Here is what I got for 10 crystals that contain bromine. The table lists their elastic constant C44, density and bulk modulus, all calculated with SevenNet-0 in SevenNet.

```
crystal                     C44 (GPa)  density (g/cm³)  bulk modulus (GPa)
Ca2PbBr6 (P-3m1)                 17.9            4.436                  32
K4HBr3 (P4/mmm)                   6.5            2.353                  13
CsTlBr3 (cubic perovskite)        4.7            4.722                  17
Cs2Sn2BrCl5 (I4/mmm)              3.4            3.444                  21
BaPbBr2F2 (R-3m)                  5.4            5.110                  32
Cs3MgBr5 (I4/mcm)                 4.8            3.557                   8
CsKBrNO8 (I-4m2)                  3.9            3.030                  18
Rb2IBr (P4/mmm)                   3.3            3.829                  13
Na6IBrO2 (P4/mmm)                21.3            3.078                  36
KBaI2Br (P4/mmm)                  1.4            3.072                  24
```

I can't see any clear relation between the bulk modulus and the density in this table. BaPbBr2F2 has the highest density in the table at 5.110 g/cm³, and K4HBr3 has the lowest density at 2.353 g/cm³. I get a mean density of 2.818 g/cm³ for the 3 crystals that contain potassium and 4.025 g/cm³ for all others.